**Crystals that contain bismuth, densities of states near the Fermi level**

I calculated the densities of states near the Fermi level of 8 crystals that contain bismuth with r2SCAN+SOC, using the unnamed code, and collected the results in the table below. Before these calculations, the crystal structures were relaxed with PBE. Unlike the other columns, the mean atomic mass needs no calculation beyond the formula.

```
crystal     structure  mean atomic mass (u)  DOS within 0.2 eV of the Fermi level (states/eV per atom)
ZnSiBi2           R3m                   128                                                        0.2
Li4CuAgBi2        R3m                    77                                                        0.0
Tl5BiSb4        I-4m2                   172                                                        0.1
In2Ni3Bi2        C2/m                   118                                                        0.5
PtBi2            P31m                   204                                                        0.3
Ga4Bi3As         Amm2                   123                                                        0.1
Zr3Mo3Bi2         R32                   122                                                        0.5
HfPdBi           I4mm                   165                                                        0.5
```

The density of states near the Fermi level and the mean atomic mass appear unrelated in this set of crystals.